**Computed minimum direct gaps for crystals that contain bismuth**

For this table we took 13 crystals that contain bismuth and ran HSE06 calculations in the unnamed plane-wave code to get their minimum direct gaps. Before any of this, the crystal structures had been relaxed with r2SCAN. Mean atomic mass was taken straight from the formula rather than from the calculations.

| crystal | mean atomic mass (u) | minimum direct gap (eV) |
|---|---|---|
| LaAl2BiO6 (R32) | 49.78 | 3.95 |
| LaAl2BiO6 (P-3m1) | 49.78 | 3.81 |
| BiVO4 (I4_1/amd) | 53.99 | 3.75 |
| Sc2AlBiO6 (P-6m2) | 42.19 | 3.22 |
| SrBi2O6 (P-31m) | 66.84 | 2.91 |
| TiPbBi2O6 (Pmm2) | 76.90 | 2.81 |
| AlBiO3 (I4/mcm) | 56.79 | 2.71 |
| RbBiO2 (R-3m) | 81.61 | 2.71 |
| GaBiO3 (I4/mcm) | 65.34 | 2.62 |
| In3BiS6 (P2_1/m) | 74.58 | 2.44 |
| YBiO4 (C2/c) | 60.31 | 2.33 |
| HfPbBi2O6 (Pmm2) | 89.96 | 2.22 |
| LuBiO4 (C2/c) | 74.66 | 2.11 |

When we lined up mean atomic mass against minimum direct gap, the crystals with a higher mean atomic mass mostly had a smaller minimum direct gap, though not in every case. TiPbBi2O6 and YBiO4 were among the cases that broke the trend. With 76.90 u, TiPbBi2O6 had a mean atomic mass that was higher than the 60.31 u of YBiO4, and still its minimum direct gap of 2.81 eV was larger than the 2.33 eV of YBiO4. The 4 crystals that contain aluminium had a mean minimum direct gap of 3.42 eV, compared with 2.66 eV for the others. The largest minimum direct gap in the table belonged to LaAl2BiO6 (R32) (3.95 eV), and the smallest minimum direct gap belonged to LuBiO4 (2.11 eV).